Calculated outward shift of the neighbours, maximum shift of a host atom and defect formation energy of point defects in crystals that contain selenium

Below are the outward shift of the neighbours, maximum shift of a host atom and defect formation energy of 6 point defects in crystals that contain selenium. All values come from PET-MAD-S 1.6+D3(BJ) calculations run in UPET.

```
crystal      crystal structure                                                                      defect  mean outward shift of neighbours (Å)  max. shift of a host atom (Å)  defect formation energy (eV)
SnSe2                CdI2 type                                                Sn vacancy, cell of 26 atoms                                 -0.07                          0.823                           2.0
Hf4TiSe10                P-3m1                                  Se vacancy (site 1 of 5), cell of 44 atoms                                  0.27                          0.290                           3.8
SiSnSe2S2                   C2  Si-on-Sn antisite, +3% biaxial strain in the (001) plane, cell of 30 atoms                                 -0.27                          0.286                          -0.4
BiSb3Te4Se2                R3m                           Sb-on-Te antisite (site 2 of 4), cell of 30 atoms                                 -0.11                          0.114                           0.9
ZnHgSeS                   P3m1                           S-on-Se antisite (next to 4 Zn), cell of 32 atoms                                 -0.07                          0.076                          -0.3
GaInTeSe                     –                                  Se-on-Te antisite, sheet, cell of 36 atoms                                 -0.02                          0.041                          -0.7
```

The Se vacancy in Hf4TiSe10 has the highest defect formation energy, 3.8 eV, while the Se-on-Te antisite in GaInTeSe has the lowest, -0.7 eV. The maximum shift of a host atom and the defect formation energy tend to rise together: a larger maximum shift of a host atom usually goes with a higher defect formation energy.

The Sn vacancy in SnSe2 departs from this pattern relative to the Se vacancy in Hf4TiSe10. Its maximum shift of a host atom is larger, 0.823 Å against 0.290 Å, while its defect formation energy is lower, 2.0 eV against 3.8 eV. At nearly equal maximum shift of a host atom, 0.290 Å for the Se vacancy in Hf4TiSe10 and 0.286 Å for the Si-on-Sn antisite in SiSnSe2S2, the two crystals differ clearly in defect formation energy, with 3.8 eV and -0.4 eV. Defect energies are for neutral defects, with atoms exchanged with the pure elements.